This table holds calculated elastic constant C13 and longitudinal speed of sound for 7 crystals that contain lithium. The method was SevenNet-l3i5, and the program SevenNet.

| crystal | structure | C13 (GPa) | longitudinal speed of sound (km/s) |
|---|---|---|---|
| LiNi2Si | P6_3/mmc | 78.53 | 6.20 |
| LiSiBS4 | I-4 | 36.17 | 5.84 |
| Sr3LiNbO6 | R-3c | 43.42 | 5.63 |
| LiAg2AsO4 | I-42m | 30.27 | 3.80 |
| LiBiO2 | R-3m | 37.81 | 3.62 |
| Li3Ag | P6_3/mmc | 15.97 | 3.43 |
| LiInTe2 | R-3m | 20.77 | 2.93 |

A higher elastic constant C13 mostly goes together with a higher longitudinal speed of sound in this table. Sr3LiNbO6 and LiSiBS4 do not follow the tendency. The elastic constant C13 is 43.42 GPa for Sr3LiNbO6 and 36.17 GPa for LiSiBS4, so higher for Sr3LiNbO6, while the longitudinal speed of sound of Sr3LiNbO6 (5.63 km/s) is lower than that of LiSiBS4 (5.84 km/s).

Calculations of this kind do not show whether all of these crystals can be made, and some of them exist only on paper.